## Films with (001) faces that contain oxygen: ionisation energy, electron affinity and band gap

Below are 9 films with (001) faces that contain oxygen. For each, the ionisation energy, electron affinity and band gap are given. The values come from PBEsol calculations in VASP. The geometries come from an earlier relaxation with PBE.

<table>
<tr><th>crystal</th><th>crystal structure</th><th>film</th><th>ionisation energy (eV)</th><th>electron affinity (eV)</th><th>band gap (eV)</th></tr>
<tr><td>CaMoO4(001)</td><td>I4_1/a</td><td>8.7 Å</td><td>7.539</td><td>4.241</td><td>3.298</td></tr>
<tr><td>ZrO2(001)</td><td>P2_1/c</td><td>8.0 Å</td><td>7.164</td><td>3.276</td><td>3.888</td></tr>
<tr><td>TiO2(001)</td><td>I4_1/amd</td><td>12.1 Å</td><td>6.256</td><td>4.892</td><td>1.364</td></tr>
<tr><td>ScNbO4(001)</td><td>I4_1/a</td><td>5.3 Å</td><td>7.161</td><td>3.463</td><td>3.698</td></tr>
<tr><td>LaAsO3(001)</td><td>P2_1/m</td><td>6.1 Å</td><td>5.111</td><td>2.001</td><td>3.110</td></tr>
<tr><td>Mg2ZnO3(001)</td><td>Immm</td><td>4.5 Å</td><td>3.964</td><td>3.592</td><td>0.371</td></tr>
<tr><td>YNbO4(001)</td><td>P2/c</td><td>10.6 Å</td><td>7.236</td><td>3.748</td><td>3.488</td></tr>
<tr><td>ZrTiO4(001)</td><td>P2_1</td><td>10.3 Å</td><td>4.351</td><td>1.717</td><td>2.634</td></tr>
<tr><td>In2WO6(001)</td><td>P4_2/mnm</td><td>19.3 Å</td><td>4.814</td><td>3.570</td><td>1.244</td></tr>
</table>

The largest band gap belongs to ZrO2(001), at 3.888 eV. The smallest band gap belongs to Mg2ZnO3(001), at 0.371 eV. In most cases a larger band gap goes with a higher ionisation energy. This is a tendency, not a law. Not every pair fits. For ZrO2(001) the band gap is 3.888 eV and the ionisation energy is 7.164 eV. For CaMoO4(001) they are 3.298 eV and 7.539 eV. The ionisation energy of ZrO2(001) is lower, although its band gap is larger.